## Minimum optical phonon frequency and mean nearest-neighbour distance for crystals of space group R3

Calculations with PBE in the unnamed code supplied the minimum optical phonon frequency and mean nearest-neighbour distance shown here for 10 crystals of space group R3. Unlike the other columns, the mean atomic mass comes directly from the formula, not from calculation.

| crystal | min. optical phonon at Γ (cm⁻¹) | mean nearest-neighbour distance (Å) | mean atomic mass (u) |
|---|---|---|---|
| ZnSn5Se6 | -34 | 2.7073 | 94.40 |
| AlGa5As6 | 58 | 2.4819 | 68.76 |
| Ge3Sn3P8 | 39 | 2.4209 | 58.70 |
| CdCuSn2O6 | 103 | 2.0942 | 50.94 |
| Ge3Sn3N8 | 92 | 1.9115 | 49.01 |
| AlGaIn2O6 | 131 | 1.9827 | 42.23 |
| Zr2FeCuO6 | 76 | 2.0406 | 39.78 |
| Sc2AlInO6 | 156 | 1.9972 | 32.77 |
| Sc3Al2GaN6 | 131 | 1.9621 | 28.55 |
| Mg2ZrSiO6 | 201 | 1.8945 | 26.39 |

ZnSn5Se6 has the largest mean nearest-neighbour distance in the table, at 2.7073 Å, and Mg2ZrSiO6 the smallest, at 1.8945 Å. As a rule, though not always, the entries with a larger mean nearest-neighbour distance also show a higher mean atomic mass. For Sc2AlInO6 (mean nearest-neighbour distance 1.9972 Å, mean atomic mass 32.77 u) and Ge3Sn3N8 (mean nearest-neighbour distance 1.9115 Å, mean atomic mass 49.01 u), the tendency fails: the larger mean nearest-neighbour distance belongs to Sc2AlInO6, yet its mean atomic mass is lower. Phonon frequencies below zero in the table are imaginary frequencies. Their presence means the structure cannot be stable as it stands.